## Transverse speed of sound and Young's modulus for a set of crystals of space group Fm-3m

Below are calculated transverse speed of sound and Young's modulus for 11 crystals of space group Fm-3m. The calculations used PET-OMat-S and ran in UPET 0.3.1.

| crystal | transverse speed of sound (km/s) | Young's modulus (GPa) |
|---|---|---|
| Ir7Sb | 2.77 | 394 |
| SrCaTi2O6 | 4.87 | 261 |
| MnFeNi6 | 3.28 | 238 |
| Ba2TiMoO6 | 3.77 | 224 |
| Cu7Rh | 2.38 | 142 |
| Cd6Mo | 2.19 | 100 |
| CaMnF6 | 3.24 | 69 |
| VAu7 | 0.99 | 47 |
| TaNb3 | 1.02 | 32 |
| CsRbCd2Br6 | 1.58 | 29 |
| Rb2WBr6 | 0.99 | 11 |

There is a clear trend. A higher transverse speed of sound tends to come with a higher Young's modulus. A few crystals may break it. Ba2TiMoO6 and Ir7Sb go against the trend. The transverse speed of sound is 3.77 km/s for Ba2TiMoO6 and 2.77 km/s for Ir7Sb. But the Young's modulus is 224 GPa for Ba2TiMoO6 and 394 GPa for Ir7Sb, so it is lower for Ba2TiMoO6. Compare MnFeNi6 and CaMnF6. Their transverse speed of sound barely differs: 3.28 km/s against 3.24 km/s. Their Young's modulus does: 238 GPa against 69 GPa. The Young's modulus ranges from 11 GPa for Rb2WBr6 up to 394 GPa for Ir7Sb.